For 6 crystals of space group P4/nmm the table gives lattice parameter c and elastic constant C11. The numbers were calculated with SevenNet-0+D3(BJ), run in SevenNet 0.13.0.

```
crystal  c (Å)  C11 (GPa)
RbKS     8.357      33.57
CsRbS    8.816      19.57
SrZnNF   8.445     126.09
LaZnSbO  9.361     116.54
LaZnPO   8.731     142.24
LiInO2   8.486     154.26
```

LiInO2 has the highest elastic constant C11 in the table, 154.26 GPa, while CsRbS has the lowest, 19.57 GPa. Plot lattice parameter c against elastic constant C11 for this set and you get a scatter without an obvious trend. The mean elastic constant C11 is 137.68 GPa for the 3 crystals that contain oxygen and 59.74 GPa for all the others.